The table lists mean nearest-neighbour distance, band gap and density for 8 crystals that contain germanium, calculated with WC in ABINIT. The mean atomic mass is fixed by the formula and is not a result of the runs.

| crystal | mean nearest-neighbour distance (Å) | band gap (eV) | mean atomic mass (u) | density (g/cm³) |
|---|---|---|---|---|
| GePb (zinc blende) | 2.742 | 0.0 | 139.91 | 7.318 |
| CsGeI3 (cubic perovskite) | 3.183 | 0.3 | 117.25 | 4.789 |
| RbGeI3 (cubic perovskite) | 3.175 | 0.3 | 107.76 | 4.438 |
| KGeI3 (cubic perovskite) | 3.167 | 0.3 | 98.49 | 4.087 |
| GeS (rock salt) | 2.674 | 0.0 | 52.34 | 4.545 |
| Si5Ge (P3m1) | 2.357 | 0.4 | 35.51 | 2.887 |
| GeO2 (Fd-3m) | 1.720 | 2.8 | 34.88 | 2.773 |
| TiGeO4 (F-43m) | 1.748 | 4.4 | 30.75 | 2.258 |

Of all entries, GePb has the highest density, 7.318 g/cm³, and TiGeO4 the lowest density, 2.258 g/cm³. Crystals with a higher mean atomic mass mostly have a higher density, with some exceptions. RbGeI3 and GeS go against this: RbGeI3 has the higher mean atomic mass (107.76 u against 52.34 u) but the lower density (4.438 g/cm³ against 4.545 g/cm³). Series with one element going down its group: KGeI3 4.087 g/cm³, RbGeI3 4.438 g/cm³, CsGeI3 4.789 g/cm³. Density rises at each step.